Using PET-OMAD-S in UPET, we calculate the mean nearest-neighbour distance and longitudinal speed of sound for each of 9 crystals that contain bismuth. The table shows the values.

```
crystal,mean nearest-neighbour distance (Å),longitudinal speed of sound (km/s)
HgBiAs (R3m),2.8768,1.962
BiSb3Te4S2 (Cm),2.8375,2.686
K5Ca2Bi3 (I4/mmm),3.4912,2.784
Ag3Bi (Cu3Au type),3.0262,3.165
Mg4Ag4BiSb3 (P-43m),2.8045,3.479
ZnSiBiAs (R3m),2.4548,3.612
ScBiS2 (C2/c),2.5857,4.024
YScNi2Bi2 (P-4m2),2.7085,4.225
Sc2GaBiN4 (C2/m),2.1892,6.250
```

- Sorting the rows by mean nearest-neighbour distance shows that the longitudinal speed of sound mostly drops along the way, so a larger mean nearest-neighbour distance tends to mean a lower longitudinal speed of sound.
- K5Ca2Bi3 and HgBiAs go against this tendency: K5Ca2Bi3 has the larger mean nearest-neighbour distance (3.4912 Å against 2.8768 Å), yet its longitudinal speed of sound is higher, 2.784 km/s against 1.962 km/s.
- Of all entries, K5Ca2Bi3 shows the largest mean nearest-neighbour distance (3.4912 Å) and Sc2GaBiN4 the smallest mean nearest-neighbour distance (2.1892 Å).